This table gives calculated values of the densities for 12 crystals of space group R-3m that contain antimony, obtained with r2SCAN in the unnamed code. Unlike the calculated properties, the mean atomic mass requires nothing beyond the formula.

```
crystal   density (g/cm³)  mean atomic mass (u)
GaSb                5.468                    96
Nb3Sb2              8.103                   104
InSb                6.965                   118
NaAg4Sb2            7.238                   100
NaAu4Sb2           10.958                   151
NaSbSe2             4.863                    76
AlSb                5.468                    74
Sb                  6.399                   122
InAlSb2             6.181                    96
V3Sb2               7.406                    79
Ta3Sb2             12.343                   157
Al2SbP              4.388                    52
```

As a rule, a higher density goes with a higher mean atomic mass, though not in every case. Compare V3Sb2 (density 7.406 g/cm³, mean atomic mass 79 u) with Sb (density 6.399 g/cm³, mean atomic mass 122 u). The density is higher for V3Sb2, but the mean atomic mass is lower, contrary to the tendency.

The heavier atoms of Sb occupy more space, 31.6 Å³ per atom against 17.8 Å³ for V3Sb2. As density is the mean atomic mass divided by the volume per atom, Sb ends up less dense than V3Sb2. Of the crystals listed, Ta3Sb2 has the highest density, 12.343 g/cm³, and Al2SbP has the lowest, 4.388 g/cm³.